**Calculated work function and net spin moment per atom for films that contain nickel**

With PBEsol in the unnamed plane-wave code, the work function and net spin moment per atom were calculated for 7 films that contain nickel. The results are listed in the table.

```
crystal             crystal structure                    film  work function (eV)  net moment per atom (μB)
Ni6CuPt(111)                        –  8 Å, Pt at the surface                 5.4                     0.451
CoNiRu(001)                    P2_1/m                  12.3 Å                 5.4                     0.590
CoNi6Cu(111)                        –  8 Å, Co at the surface                 5.2                     0.678
Co3Ni3Pd2Pt(11-20)                  –  8 Å, Pt at the surface                 4.9                     0.990
CoNiPd(11-20)                    P3m1                   5.2 Å                 4.6                     0.976
FeNi(001)                        Pmma                  17.2 Å                 4.6                     1.603
Fe4Ni(100)                       C2/m                  17.2 Å                 4.2                     2.141
```

Crystals with a larger net spin moment per atom mostly have a smaller work function. This is a tendency, not a strict rule. Co3Ni3Pd2Pt(11-20) is an exception. Its net spin moment per atom is larger than that of CoNiPd(11-20) (0.990 μB against 0.976 μB). Yet its work function, 4.9 eV, is larger than that of CoNiPd(11-20), 4.6 eV.